Table of elastic constant C11, maximum zone-centre phonon frequency without LO shift, minimum direct gap and mean nearest-neighbour distance for crystals of space group P3m1 that contain selenium

These are my PBEsol results from VASP for 7 crystals of space group P3m1 that contain selenium, listing the elastic constant C11, maximum zone-centre phonon frequency without LO shift, minimum direct gap and mean nearest-neighbour distance of each.

```
crystal      C11 (GPa)  max. phonon at Γ, no LO shift (cm⁻¹)  minimum direct gap (eV)  mean nearest-neighbour distance (Å)
Zn2CdSe3         92.82                                   227                     0.72                                2.469
ZnCd3Te2Se2      70.55                                   193                     0.22                                2.640
Mg3Se2S          77.91                                   358                     2.56                                2.505
MgBeSe2          88.50                                   508                     2.55                                2.312
BeCd2Te2Se       54.87                                   474                     0.52                                2.572
BeCd5Te4Se2      64.84                                   454                     0.25                                2.644
ZnCd3TeSe3       74.96                                   218                     0.48                                2.589
```

Of all the entries, Zn2CdSe3 comes out with the highest elastic constant C11 (92.82 GPa), while the lowest elastic constant C11 belongs to BeCd2Te2Se (54.87 GPa). The elastic constant C11 and the mean nearest-neighbour distance run against each other fairly well: a higher elastic constant C11 mostly means a smaller mean nearest-neighbour distance, with some exceptions. I'd point to ZnCd3Te2Se2 and BeCd2Te2Se as one exception. The elastic constant C11 is 70.55 GPa for ZnCd3Te2Se2 and 54.87 GPa for BeCd2Te2Se, while the mean nearest-neighbour distance is 2.640 Å for ZnCd3Te2Se2 and 2.572 Å for BeCd2Te2Se, so the mean nearest-neighbour distance of ZnCd3Te2Se2 is larger despite its higher elastic constant C11. Averaged over the 4 crystals that contain tellurium, the elastic constant C11 is 66.30 GPa. For the rest it is 86.41 GPa.